For 7 crystals of space group P2_1/m, the table shows the density, band gap and mean nearest-neighbour distance. These were obtained from LDA calculations in Quantum ESPRESSO.

```
crystal,density (g/cm³),band gap (eV),mean nearest-neighbour distance (Å)
Si7Sn,3.12,0.0,2.3602
Si2GeN4,4.04,3.8,1.7374
TiVCo2Si2,6.39,0.0,2.3161
LaYO3,6.45,3.9,2.2586
PbSO3,6.89,3.4,1.7370
PbSeO3,7.46,2.9,1.8604
Ni4SiGe3,8.03,0.0,2.2851
```

Most crystals with a larger band gap have a smaller mean nearest-neighbour distance. The rule is not strict. LaYO3 and PbSO3 go against this tendency. The band gap of LaYO3 is larger, 3.9 eV against 3.4 eV. Yet its mean nearest-neighbour distance is larger, 2.2586 Å against 1.7370 Å. The mean nearest-neighbour distance is largest for Si7Sn, with 2.3602 Å. It is smallest for PbSO3, with 1.7370 Å. With LDA, volumes tend to be slightly smaller than measured, and densities slightly higher.